### Crystals that contain magnesium: maximum zone-centre phonon frequency without LO shift, band gap and volume per atom

This table gives calculated maximum zone-centre phonon frequency without LO shift, band gap and volume per atom for 10 crystals that contain magnesium. The method is PBE, and the calculations were done in Quantum ESPRESSO 7.5.

| crystal | max. phonon at Γ, no LO shift (cm⁻¹) | band gap (eV) | volume per atom (Å³) |
|---|---|---|---|
| MgInAg2 (Heusler) | 189 | 0.00 | 19.4 |
| MgTe2 (Pa-3) | 211 | 1.08 | 29.9 |
| MgPt2 (cubic Laves) | 257 | 0.00 | 17.6 |
| MgRh (CsCl type) | 273 | 0.00 | 15.2 |
| MgCdS2 (R-3m) | 273 | 1.37 | 19.4 |
| MgZnSe2 (P3m1) | 283 | 1.55 | 25.2 |
| Mg3SnO4 (Pm-3m) | 366 | 0.00 | 12.0 |
| MgF2 (Pa-3) | 440 | 6.70 | 10.5 |
| Mg2ZnO3 (P-6m2) | 566 | 1.88 | 11.5 |
| Mg4ZrN4 (P-43m) | 644 | 2.45 | 13.4 |

The maximum zone-centre phonon frequency without LO shift mostly follows the band gap. A larger band gap usually comes with a higher maximum zone-centre phonon frequency without LO shift. MgTe2 and MgRh go against this. Although MgTe2 has the larger band gap of the two (1.08 eV and 0.00 eV), its maximum zone-centre phonon frequency without LO shift of 211 cm⁻¹ is lower than the 273 cm⁻¹ of MgRh.